**Table of effective hole masses: crystals that contain silicon**

We calculated the effective hole masses of 10 crystals that contain silicon with RPBE in VASP and give the results in the table. All structures used here come from an earlier relaxation with PBEsol. Mean atomic masses are given for comparison. They follow from the formula and are not an output of the calculations.

| crystal | structure | hole mass (mₑ) | mean atomic mass (u) |
|---|---|---|---|
| Si5Ge9 | R3m | 0.13 | 57 |
| Si7Ge5 | Cm | 0.18 | 47 |
| SiSnSe4 | C2 | 1.03 | 77 |
| Si2GeSnO8 | Pm | 1.42 | 31 |
| MgSiN2 | Pna2_1 | 1.43 | 20 |
| SiGeSnPbO8 | Imm2 | 1.50 | 46 |
| HfSiGeSnO8 | Imm2 | 1.56 | 44 |
| TiSiGeSnO8 | Imm2 | 1.59 | 33 |
| Mg2SiGeO6 | Cc | 3.89 | 25 |
| Al4SiO8 | C2/m | 4.50 | 20 |

Crystals with a larger effective hole mass mostly have a lower mean atomic mass, though not in every case. This does not hold for TiSiGeSnO8 against MgSiN2. With 1.59 mₑ its effective hole mass is larger than the 1.43 mₑ of MgSiN2, but its mean atomic mass is higher: 33 u compared with 20 u.